## Crystals of three elements: calculated densities of states near the Fermi level

Listed below are 10 crystals of three elements together with their densities of states near the Fermi level. These values were obtained from calculations with vdW-DF-C09 performed in SIESTA. The crystal structures had been relaxed beforehand with PBEsol. The mean atomic mass given in the table was not a result of the calculations but followed directly from the chemical formula.

| crystal | structure | mean atomic mass (u) | DOS within 0.2 eV of the Fermi level (states/eV per atom) |
|---|---|---|---|
| RuWO4 | Cmmm | 58 | 0.4 |
| Pd4SiGe | P-6m2 | 88 | 0.5 |
| Ga3Co2Ir | P4/mmm | 87 | 0.5 |
| Ru4GeC3 | R3m | 64 | 0.6 |
| SrNi2Ge2 | I4/mmm | 70 | 0.6 |
| CoCu2Pt | P4mm | 95 | 0.7 |
| FeCoNi2 | Pmm2 | 58 | 0.7 |
| TiZnAu6 | P4/mmm | 162 | 0.8 |
| Fe6NiAg | P-6m2 | 63 | 1.5 |
| CoNi2Ag3 | Cm | 83 | 1.5 |

A similar mean atomic mass did not imply a similar density of states near the Fermi level: Ru4GeC3 and Fe6NiAg, with 64 u and 63 u, had a density of states near the Fermi level of 0.6 states/eV per atom and 1.5 states/eV per atom respectively. For these crystals, the mean atomic mass was not a useful guide to the density of states near the Fermi level, as the two showed no clear relation. Averaged over the 4 crystals that contain nickel, the density of states near the Fermi level was 1.1 states/eV per atom, compared with 0.6 states/eV per atom for the remaining crystals.